Table of mean nearest-neighbour distance, elastic constant C44 and bulk modulus for crystals that contain lanthanum

Below are calculated values of mean nearest-neighbour distance, elastic constant C44 and bulk modulus for 15 crystals that contain lanthanum. All calculations used SevenNet-l3i5 in SevenNet.

| crystal | structure | mean nearest-neighbour distance (Å) | C44 (GPa) | bulk modulus (GPa) |
|---|---|---|---|---|
| La2ScIn9 | P-3m1 | 3.223 | 12 | 47.5 |
| LaRu3Pb2 | P6/mmm | 2.863 | 34 | 126.9 |
| La2HC | R-3m | 2.672 | 22 | 53.8 |
| LaPt2Si2 | I4/mmm | 2.640 | 50 | 131.8 |
| LaHo3N4 | Pm-3m | 2.500 | 99 | 150.6 |
| KLaHf2O6 | P4/mmm | 2.221 | 72 | 165.6 |
| La2SnPbO6 | R-3 | 2.205 | 33 | 89.0 |
| NaLaTa2O6 | P4/mmm | 2.176 | 31 | 186.7 |
| La2ScGaO6 | Fm-3m | 2.133 | 48 | 164.3 |
| La2TiRuO6 | P4/mmm | 2.121 | 23 | 190.9 |
| La2TiZnO6 | Fm-3m | 2.116 | 51 | 169.6 |
| LiLaTi2O6 | P4/mmm | 2.093 | 67 | 178.1 |
| La2ScAlO6 | P4/mmm | 2.086 | 95 | 176.3 |
| LaAlO3 | cubic perovskite | 2.063 | 140 | 196.4 |
| LaTaSi2O8 | I-4m2 | 1.752 | 50 | 171.6 |

The mean nearest-neighbour distance ranges from 1.752 Å for LaTaSi2O8 to 3.223 Å for La2ScIn9. As a rule, the mean nearest-neighbour distance is smaller for the crystals whose bulk modulus is higher. One exception is La2TiRuO6 against LaTaSi2O8: La2TiRuO6 has the higher bulk modulus (190.9 GPa against 171.6 GPa), yet its mean nearest-neighbour distance is larger (2.121 Å against 1.752 Å). NaLaTa2O6 also runs against the tendency. Its bulk modulus is higher than that of La2TiZnO6 (186.7 GPa against 169.6 GPa), yet its mean nearest-neighbour distance is larger than that of La2TiZnO6 (2.176 Å against 2.116 Å). Some of these crystals exist only on paper, and calculations of this kind do not show which ones can be made.